**Exercise on crystals of the Cu3Au type: minimum optical phonon frequency and lattice parameter a**

We start from 14 crystals of the Cu3Au type. For each of them the table gives the minimum optical phonon frequency and lattice parameter a, calculated at the MACE-MPA-0 level with MACE.

\begin{tabular}{lrr}
\hline
crystal & min. optical phonon at Γ (cm⁻¹) & a (Å) \\
\hline
NaBi3 & 21.64 & 4.9629 \\
Cs3Sr & 33.25 & 7.2694 \\
LaSn3 & 33.80 & 4.8003 \\
TaMo3 & 46.45 & 4.0847 \\
NbMo3 & 70.13 & 4.0934 \\
PtMo3 & 89.64 & 3.9718 \\
Ir3Mo & 105.11 & 3.8769 \\
MnPt3 & 113.86 & 3.9293 \\
NiMo3 & 119.55 & 3.8653 \\
InNi3 & 119.73 & 3.7401 \\
PdMo3 & 129.73 & 3.9681 \\
CrRh3 & 159.81 & 3.8105 \\
Li3Ti & 163.98 & 4.1629 \\
CrAl3 & 174.23 & 3.8919 \\
\hline
\end{tabular}

Compare the lattice parameter a with the minimum optical phonon frequency: where the first is larger, the second is usually lower. The tendency does not hold for Li3Ti and Ir3Mo. The lattice parameter a of Li3Ti is larger, 4.1629 Å against 3.8769 Å, but its minimum optical phonon frequency, 163.98 cm⁻¹, is higher than that of Ir3Mo, 105.11 cm⁻¹.